# Table of minimum direct gaps for crystals of space group Imm2

Calculations with PBE, performed in GPAW, provide the minimum direct gaps of the 9 crystals of space group Imm2 shown below. Values of the mean atomic mass come from the chemical formula alone and are not outputs of the calculations.

| crystal | mean atomic mass (u) | minimum direct gap (eV) |
|---|---|---|
| Cd3TeSe2 | 103.8 | 0.402 |
| Si5Sn | 43.2 | 0.588 |
| Li3SiC2 | 12.2 | 1.289 |
| Al3Ga2As5 | 59.5 | 1.099 |
| Al5Sb2As3 | 60.3 | 0.847 |
| AlB2Sb3 | 69.0 | 0.546 |
| Al4GaAs2P3 | 42.0 | 1.496 |
| Zn2BeTeS2 | 55.2 | 1.405 |
| SiGeO4 | 27.5 | 3.959 |

A higher mean atomic mass tends to go with a smaller minimum direct gap, although the relation is not strict. Compared with Si5Sn, Al3Ga2As5 has a higher mean atomic mass (59.5 u versus 43.2 u) but a larger minimum direct gap (1.099 eV versus 0.588 eV), contrary to the general pattern. A further exception is Al4GaAs2P3, whose mean atomic mass of 42.0 u is higher than the 12.2 u of Li3SiC2, yet whose minimum direct gap of 1.496 eV is larger than that of Li3SiC2 (1.289 eV). Taken as a group, the 3 crystals that contain silicon average 1.945 eV in minimum direct gap. The others average 0.966 eV. The largest minimum direct gap belongs to SiGeO4 (3.959 eV), the smallest to Cd3TeSe2 (0.402 eV).